I ran LDA calculations in SIESTA 5.4.2 for 11 crystals that contain gallium, and the table collects the resulting minimum direct gaps. The atomic positions and cells had been relaxed with PBEsol before I ran these calculations. No calculation lies behind the mean atomic mass. The formula fixes it.

| crystal | minimum direct gap (eV) | mean atomic mass (u) |
|---|---|---|
| Y3ScGa2N6 (Cm) | 1.78 | 44.6 |
| AlGa2As3 (Imm2) | 0.80 | 65.2 |
| ScGaN2 (R3m) | 2.42 | 35.7 |
| Al2GaAs3 (P3m1) | 1.08 | 58.1 |
| Ga2Tl2Te3Se (Fmm2) | 0.21 | 126.2 |
| Al4GaN5 (R3m) | 3.42 | 24.8 |
| Li2GaInO4 (C2/m) | 3.04 | 32.8 |
| ScGaInN3 (P3m1) | 1.78 | 45.3 |
| Sc2AlGaO6 (P-6m2) | 3.30 | 28.3 |
| Al3Ga2P5 (Imm2) | 1.57 | 37.5 |
| AlGaP2O8 (C2) | 4.93 | 23.9 |

As a rule of thumb, the mean atomic mass and the minimum direct gap pull in opposite directions here: where the mean atomic mass is higher, the minimum direct gap tends to be smaller. The rule does not hold for ScGaInN3 compared with Al3Ga2P5. Its mean atomic mass is higher (45.3 u versus 37.5 u), but its minimum direct gap is larger (1.78 eV versus 1.57 eV).